Below you find the isotopically pure lattice thermal conductivity at 300 K, c-axis thermal expansion coefficient at 300 K and band gap of 9 crystals of space group R-3m. None of these values were measured. They were calculated with PBEsol in VASP.

| crystal | lattice thermal conductivity at 300 K, single isotopes (W/(m K)) | c-axis thermal expansion coefficient at 300 K (×10⁻⁶/K) | band gap (eV) |
|---|---|---|---|
| YTlTe2 | 1 | 24.0 | 0.28 |
| NaSbN2 | 20 | 18.3 | 1.62 |
| KYO2 | 8 | 18.1 | 3.97 |
| YTlSe2 | 2 | 25.1 | 0.94 |
| Mg2PI | 2 | 30.3 | 0.82 |
| Ca2PBr | 2 | 27.0 | 1.42 |
| RbLaO2 | 5 | 20.8 | 3.35 |
| KScO2 | 9 | 15.2 | 3.59 |
| KYSe2 | 5 | 23.1 | 1.78 |

Let us start with the c-axis thermal expansion coefficient at 300 K. Mg2PI has the largest c-axis thermal expansion coefficient at 300 K in the table, at 30.3 ×10⁻⁶/K. KScO2 has the smallest, at 15.2 ×10⁻⁶/K. Now compare the isotopically pure lattice thermal conductivity at 300 K with the c-axis thermal expansion coefficient at 300 K. Crystals with a higher isotopically pure lattice thermal conductivity at 300 K mostly have a smaller c-axis thermal expansion coefficient at 300 K. This is a tendency, not a strict rule. Not every crystal follows this trend. Compare Mg2PI with YTlTe2. Mg2PI has the higher isotopically pure lattice thermal conductivity at 300 K of the two, 2 W/(m K) against 1 W/(m K). Yet its c-axis thermal expansion coefficient at 300 K is larger, 30.3 ×10⁻⁶/K against 24.0 ×10⁻⁶/K. Let us compare averages. The 3 crystals that contain oxygen have a mean c-axis thermal expansion coefficient at 300 K of 18.0 ×10⁻⁶/K. The rest have a mean c-axis thermal expansion coefficient at 300 K of 24.6 ×10⁻⁶/K.

A measured band gap is usually larger than one calculated with PBEsol.